**Drude plasma energy and density of states near the Fermi level of crystals that contain boron**

Here are the Drude plasma energy and density of states near the Fermi level I got for 6 crystals that contain boron. All values were calculated in GPAW 26.7.0 with PBEsol.

| crystal | Drude plasma energy (eV) | DOS within 0.2 eV of the Fermi level (states/eV per atom) |
|---|---|---|
| ZrHfSiB (P4/mmm) | 5.42 | 0.39 |
| ScB2 (P6/mmm) | 5.68 | 0.31 |
| MoB2 (R-3m) | 6.26 | 0.31 |
| HfTiB2 (P4/mmm) | 6.88 | 0.58 |
| NbB2 (P6/mmm) | 8.52 | 0.33 |
| TaB2 (P6/mmm) | 9.15 | 0.34 |

In this table the Drude plasma energy and the density of states near the Fermi level showed no clear relation.